Results for crystals that contain chromium: net spin moments per atom

The table lists 13 crystals that contain chromium with their net spin moments per atom. We calculated these values with r2SCAN, using VASP 6.6.1. The geometries come from an earlier relaxation with PBE+U. The mean atomic mass follows from the composition. It is not an output of the calculations.

| crystal | structure | mean atomic mass (u) | net moment per atom (μB) |
|---|---|---|---|
| CrGeO3 | P-1 | 35 | 0.00 |
| SrLa2Cr2O7 | I4/mmm | 48 | 0.00 |
| VCrBiO6 | P4_2nm | 45 | 0.00 |
| CrSnB2O6 | P-1 | 29 | 0.00 |
| CrAlNiO4 | Imma | 29 | 0.00 |
| V2Cr2Cu2O11 | C2/m | 30 | 0.12 |
| V3CrPb4O13 | R3m | 59 | 0.14 |
| YCr3Fe4O12 | C2/m | 33 | 0.15 |
| LiCrW2O8 | C2/c | 46 | 0.25 |
| CaCrB3O7 | Cmme | 20 | 0.25 |
| V4Cr2O13 | Fmmm | 27 | 0.32 |
| Sr2MnCrO5 | Ima2 | 40 | 0.78 |
| RbCr11O17 | R3m | 32 | 1.14 |

In this set, the mean atomic mass does not follow the net spin moment per atom in any clear way.